Results for crystals of three elements: volume per atom and effective hole mass

Each of the 9 crystals of three elements in the table was calculated with PBE in VASP 6.6.1, and the table gives the resulting volume per atom and effective hole mass.

```json
[
  {"crystal": "TiMnO3", "structure": "R3c", "volume per atom (Å³)": 10.95, "hole mass (mₑ)": 4.495},
  {"crystal": "AlFeO3", "structure": "R3c", "volume per atom (Å³)": 9.56, "hole mass (mₑ)": 2.530},
  {"crystal": "Li6I3N", "structure": "I4/m", "volume per atom (Å³)": 21.68, "hole mass (mₑ)": 1.505},
  {"crystal": "BaCu2O2", "structure": "I4_1/amd", "volume per atom (Å³)": 16.98, "hole mass (mₑ)": 0.962},
  {"crystal": "InBN2", "structure": "R-3m", "volume per atom (Å³)": 9.12, "hole mass (mₑ)": 0.484},
  {"crystal": "Mg3SeS2", "structure": "P-3m1", "volume per atom (Å³)": 18.80, "hole mass (mₑ)": 0.457},
  {"crystal": "Al4As3P", "structure": "R3m", "volume per atom (Å³)": 22.84, "hole mass (mₑ)": 0.262},
  {"crystal": "Pb6Se5O", "structure": "C2/m", "volume per atom (Å³)": 28.23, "hole mass (mₑ)": 0.139},
  {"crystal": "Ge5Se2S3", "structure": "Imm2", "volume per atom (Å³)": 21.68, "hole mass (mₑ)": 0.131}
]
```

- On the whole, volume per atom and effective hole mass move in opposite directions here: where the volume per atom is larger, the effective hole mass is mostly smaller.
- The tendency does not hold for TiMnO3 and InBN2. Although the volume per atom of TiMnO3 is larger (10.95 Å³ compared with 9.12 Å³), its effective hole mass of 4.495 mₑ is larger than the 0.484 mₑ of InBN2.
- In volume per atom, the table spans from InBN2, at 9.12 Å³, up to Pb6Se5O, at 28.23 Å³.